**Calculated density of states near the Fermi level and defect formation energy of point defects in crystals that contain strontium**

I calculated the density of states near the Fermi level and defect formation energy of 12 point defects in crystals that contain strontium with PBEsol in Quantum ESPRESSO and list the results in the table below.

```
crystal     crystal structure                                      defect  DOS within 0.4 eV of the Fermi level (states/eV per atom)  defect formation energy (eV)
SrZrAs2                  R-3m                Zr vacancy, cell of 27 atoms                                                       0.42                         5.926
SrCu2Sb2               P4/nmm           Sr interstitial, cell of 31 atoms                                                       0.28                         2.902
SrSi2                    R-3m                Sr vacancy, cell of 35 atoms                                                       0.22                         1.407
Sr2Sc2As2C              P-6m2                Sr vacancy, cell of 27 atoms                                                       0.41                         2.369
SrScIr4                 F-43m         Ir-on-Sc antisite, cell of 24 atoms                                                       0.89                         4.548
BaSrSi4                 I-4m2  Si vacancy (site 1 of 2), cell of 29 atoms                                                       0.35                         0.773
BaSrRu2O6                Amm2           Ru interstitial, cell of 31 atoms                                                       0.44                         2.855
SrPd3O4                 Pm-3n         Sr-on-Pd antisite, cell of 32 atoms                                                       0.19                        -2.779
SrAg4SbAs                 R3m                As vacancy, cell of 27 atoms                                                       0.25                         1.375
SrCa6Pb                P4/mmm           Ca interstitial, cell of 33 atoms                                                       0.94                         1.485
Sr2AsH                 P4/mmm                 H vacancy, cell of 31 atoms                                                       0.14                         1.353
SrCuP                P6_3/mmc                Cu vacancy, cell of 23 atoms                                                       0.18                         0.710
```

As a rule, though not without exceptions, the crystals with a higher density of states near the Fermi level are also those whose defect formation energy is higher. Compare the Si vacancy in BaSrSi4 and the Sr vacancy in SrSi2. The density of states near the Fermi level of the Si vacancy in BaSrSi4 is higher (0.35 states/eV per atom against 0.22 states/eV per atom), but its defect formation energy is lower (0.773 eV against 1.407 eV), contrary to the tendency. The energies I report are for neutral defects, where the exchanged atoms come from or go to the pure elements.